# Computed band gaps, crystals of space group P1

This table holds the band gaps of 9 crystals of space group P1, calculated with HSE03 in VASP. The geometries come from an earlier relaxation with PBE. Unlike the other columns, the mean atomic mass follows directly from the formula.

```
crystal	band gap (eV)	mean atomic mass (u)
GaInAsP	0.8	72.61
AlGaIn2As2P2	1.0	67.27
TaNb2VO10	2.7	41.26
KLi2AuO2	3.3	46.99
CdSiGeSnO7	3.6	40.35
TaNbAl2N4O2	3.7	41.58
SiGe3N4O2	4.4	33.40
ZrHf2TiO8	4.6	52.01
Si3GeN4O2	5.4	24.49
```

As a rule in this table, a larger band gap goes together with a lower mean atomic mass. I note ZrHf2TiO8 against TaNb2VO10 as an exception: the band gap is 4.6 eV vs. 2.7 eV, so the band gap of ZrHf2TiO8 is larger, while its mean atomic mass, 52.01 u, is higher than the 41.26 u I get for TaNb2VO10. Si3GeN4O2 has the largest band gap in the table, 5.4 eV, and GaInAsP has the smallest band gap, 0.8 eV.

These calculations do not tell me whether all of these crystals can be made. Some of them exist only on paper.